Listed below are 11 crystals that contain silicon together with their elastic constant C11 and Debye temperature, as calculated with PBEsol in VASP 6.6.1.

```
crystal,structure,C11 (GPa),elastic Debye temperature (K)
In2SiF6,Fm-3m,32.01,131
Si3Ge2Sn,P3m1,141.48,392
CaMgSi,P4/nmm,104.33,470
NbNiRuSi2,I-4m2,301.96,474
Co3PdSi3Ge,R3,315.48,482
Si5Ge3,P-43m,142.80,484
FeNiSi4,P4/mmm,283.90,523
Si11Ge,P3m1,181.64,579
Si7C,P3m1,168.00,621
TiSiC2,P3m1,345.96,685
Si3N4,Fd-3m,537.26,1291
```

The elastic constant C11 and the Debye temperature broadly go together: where the elastic constant C11 is higher, the Debye temperature is usually higher as well. Compare Co3PdSi3Ge with Si7C. Although Co3PdSi3Ge has the higher elastic constant C11 (315.48 GPa versus 168.00 GPa), its Debye temperature of 482 K is lower than that of Si7C, which is 621 K. The elastic constant C11 is highest for Si3N4 (537.26 GPa) and lowest for In2SiF6 (32.01 GPa).